**Crystals of three elements compared by band gaps**

Here we compare 11 crystals of three elements by their band gaps. The values are not measured but calculated, with r2SCAN in GPAW. Before these calculations, the structures were relaxed with PBEsol. The mean atomic mass is not a result of the calculations. It follows directly from the chemical formula.

```
crystal   structure  mean atomic mass (u)  band gap (eV)
BPSe4           I-4                    60          1.255
TaSiGe       P3_212                    94          0.000
MgZnO2       P4/mmm                    30          2.306
YAlO3      P6_3/mmc                    33          4.426
GaAlP2           Cm                    40          1.919
Ta2Si3Ge       Amm2                    86          0.000
Al2GaF9       P-3m1                    25          7.172
Cd3Te2Se      P-6m2                   112          0.000
Hf2TiSi6       C222                    64          0.000
AlGaO3           Cm                    29          3.908
MgPbS2         R-3m                    74          1.086
```

Crystals with a higher mean atomic mass mostly have a smaller band gap. Compare YAlO3 with MgZnO2. The mean atomic mass of YAlO3 is 33 u, that of MgZnO2 30 u, and yet the band gap of YAlO3 (4.426 eV) is larger than that of MgZnO2 (2.306 eV). If we separate the 4 crystals that contain aluminium from the rest, we find a mean band gap of 4.356 eV for them and of 0.664 eV for the others.